### Calculated maximum zone-centre phonon frequency without LO shift, density and minimum optical phonon frequency of crystals of two elements

Here we compare 16 crystals of two elements. For each one the table gives the maximum zone-centre phonon frequency without LO shift, density and minimum optical phonon frequency. The values come from PET-OMat-S calculations in UPET.

| crystal | structure | max. phonon at Γ, no LO shift (cm⁻¹) | density (g/cm³) | min. optical phonon at Γ (cm⁻¹) |
|---|---|---|---|---|
| SnO2 | C222_1 | 881 | 3.579 | -91.9 |
| Fe4As | P-43m | 365 | 6.372 | -91.3 |
| Zn3Ge2 | P4/mbm | 180 | 6.089 | -44.9 |
| SiO2 | P6_422 | 1167 | 2.372 | -27.8 |
| AgCl | wurtzite | 190 | 4.304 | 25.5 |
| Ge13C3 | Cm | 610 | 5.330 | 47.8 |
| Rh7W | Fm-3m | 236 | 13.193 | 86.7 |
| ThZn2 | P6/mmm | 183 | 9.267 | 101.0 |
| HfZn3 | Fm-3m | 175 | 9.535 | 117.3 |
| Hf2Cu | I4/mmm | 158 | 12.454 | 121.4 |
| MgTi | R-3m | 250 | 3.132 | 127.4 |
| Hf2Ni | antifluorite | 175 | 11.611 | 139.2 |
| Co2Ni | Cm | 286 | 9.064 | 150.5 |
| CoMo2 | fluorite | 177 | 8.848 | 153.6 |
| NbC | P6_3/mmc | 612 | 6.488 | 205.6 |
| Fe3Si | Fm-3m | 337 | 7.482 | 250.5 |

The density ranges from 2.372 g/cm³ for SiO2 to 13.193 g/cm³ for Rh7W. The table shows a trend. The maximum zone-centre phonon frequency without LO shift is usually lower in crystals whose density is higher. An exception is Co2Ni against Zn3Ge2. Its density is higher (9.064 g/cm³ against 6.089 g/cm³), yet its maximum zone-centre phonon frequency without LO shift is higher (286 cm⁻¹ against 180 cm⁻¹). The 3 crystals that contain hafnium have a mean density of 11.200 g/cm³. The others have a mean of 6.578 g/cm³.

Look for negative values in the phonon frequencies. Each one stands for an imaginary frequency, and any imaginary frequency tells us the structure is unstable in this form.